Overview of the calculated density, density of states near the Fermi level and mean nearest-neighbour distance of crystals that contain tungsten

For 10 crystals that contain tungsten, the density, density of states near the Fermi level and mean nearest-neighbour distance were calculated with rev-vdW-DF2 using VASP, and the results are given in the table. It should be kept in mind that the mean atomic mass follows from the formula and is not a calculated result.

| crystal | mean atomic mass (u) | density (g/cm³) | DOS within 0.2 eV of the Fermi level (states/eV per atom) | mean nearest-neighbour distance (Å) |
|---|---|---|---|---|
| ZrWTe3Se (P3m1) | 122.81 | 7.690 | 0.337 | 2.7538 |
| PtWTe2Se2 (P2/m) | 132.01 | 9.041 | 0.601 | 2.6134 |
| CrWTe4 (P-6m2) | 124.37 | 8.088 | 0.409 | 2.7122 |
| WSn2Se6 (C2/m) | 99.45 | 6.699 | 0.524 | 2.6173 |
| TiWTe2S2 (P3m1) | 91.84 | 6.922 | 0.487 | 2.5389 |
| RhW (CsCl type) | 143.38 | 15.728 | 1.690 | 2.6991 |
| NbWP2Cl2 (P-6m2) | 68.27 | 6.351 | 0.548 | 2.5648 |
| WBiBr (P-6m2) | 157.57 | 11.182 | 0.853 | 2.8033 |
| WSe3 (ReO3 type) | 105.19 | 5.848 | 0.713 | 2.4626 |
| RuWP2Cl2 (P-6m2) | 69.63 | 6.605 | 0.462 | 2.4729 |

The mean nearest-neighbour distance is largest for WBiBr (2.8033 Å) and smallest for WSe3 (2.4626 Å). In most cases, the mean nearest-neighbour distance is larger where the density is higher. The tendency does not hold for PtWTe2Se2 and ZrWTe3Se. With a density of 9.041 g/cm³, PtWTe2Se2 exceeds ZrWTe3Se (7.690 g/cm³), but its mean nearest-neighbour distance, 2.6134 Å, is smaller than that of ZrWTe3Se, 2.7538 Å.